# Crystals of space group R-3m compared by minimum direct gap, effective hole mass, formation energy and volume per atom

For 8 crystals of space group R-3m, we calculated minimum direct gap, effective hole mass, formation energy and volume per atom with PBE, using VASP. The results are given in the following table.

| crystal | minimum direct gap (eV) | hole mass (mₑ) | formation energy (eV/atom) | volume per atom (Å³) |
|---|---|---|---|---|
| Sc2Ga2InN5 | 1.423 | 0.7 | -0.671 | 11.12 |
| Y4AlN5 | 1.003 | 0.4 | -1.499 | 13.49 |
| Hf2Sn3O10 | 1.741 | 1.5 | -2.226 | 11.19 |
| Na3CuI4 | 1.755 | 1.5 | -1.001 | 31.45 |
| Li2NbCo3O8 | 0.842 | 2.8 | -1.708 | 9.85 |
| Cs2Al2SO3 | 3.534 | 1.9 | -2.213 | 20.95 |
| Mg6HgS7 | 1.316 | 0.9 | -1.196 | 18.42 |
| CsK3Cl4 | 4.930 | 1.8 | -1.976 | 35.18 |

The volume per atom ranges from 9.85 Å³ for Li2NbCo3O8 to 35.18 Å³ for CsK3Cl4. The minimum direct gap and the volume per atom tend to rise together: a larger minimum direct gap usually comes with a larger volume per atom. Against this trend, Sc2Ga2InN5 has a larger minimum direct gap than Y4AlN5 (1.423 eV versus 1.003 eV), and still the volume per atom of Sc2Ga2InN5 is smaller: 11.12 Å³ against 13.49 Å³. A similar minimum direct gap does not imply a similar volume per atom here. For Hf2Sn3O10 the minimum direct gap is 1.741 eV and the volume per atom 11.19 Å³, for Na3CuI4 the minimum direct gap is 1.755 eV and the volume per atom 31.45 Å³.